### Calculated density of states near the Fermi level and work function for films that contain sulfur

This section reports calculated values of the density of states near the Fermi level and work function for 18 films that contain sulfur. All calculations were carried out in GPAW at the PBEsol level.

| crystal | crystal structure | film | DOS within 0.2 eV of the Fermi level (states/eV per atom) | work function (eV) |
|---|---|---|---|---|
| YS(001) | rock salt | 16.4 Å | 0.395 | 2.4 |
| Ba2Ag2CS(11-20) | P-6m2 | 6.4 Å | 0.597 | 3.1 |
| BaFe2S2O(100) | Pmmn | 7.7 Å | 0.542 | 3.6 |
| Al2CS(11-20) | R3m | 5.1 Å | 0.240 | 3.7 |
| BaNiS2(100) | P4/nmm | 4.3 Å | 0.894 | 4.0 |
| MnS(001) | rock salt | 14.9 Å | 0.569 | 4.1 |
| Sn4S5(001) | I4/m | 11.1 Å | 0.456 | 4.6 |
| WSO(100) | Cmmm | 13.8 Å | 0.615 | 4.8 |
| TiCr2S4(001) | C2/m | 10.6 Å | 0.704 | 4.8 |
| Fe3Te4S2(010) | – | 9 Å, S at the surface | 0.678 | 5.0 |
| NbPS(001) | Immm | 11.9 Å | 0.320 | 5.1 |
| NbS2(100) | rutile | 6.0 Å | 0.584 | 5.1 |
| V4GaS8(001) | F-43m | 9.6 Å | 0.543 | 5.3 |
| NbVS4(100) | Cmmm | 8.2 Å | 0.893 | 5.3 |
| TlCu2S2(101) | I4/mmm | 10.7 Å | 0.515 | 5.3 |
| Ru5S2O8(100) | – | 11 Å, S at the surface | 0.547 | 5.5 |
| Ge3Sn3S4O8(010) | – | 7 Å, S at the surface | 0.067 | 5.6 |
| ScCu2PS2(100) | I4/mmm | 7.3 Å | 0.741 | 5.8 |

Knowledge of the density of states near the Fermi level of a crystal in this table gives little indication of its work function. With a density of states near the Fermi level of 0.542 states/eV per atom, BaFe2S2O(100) is nearly matched by Ru5S2O8(100) (0.547 states/eV per atom) in this respect, yet the work function differs markedly, being 3.6 eV for BaFe2S2O(100) and 5.5 eV for Ru5S2O8(100).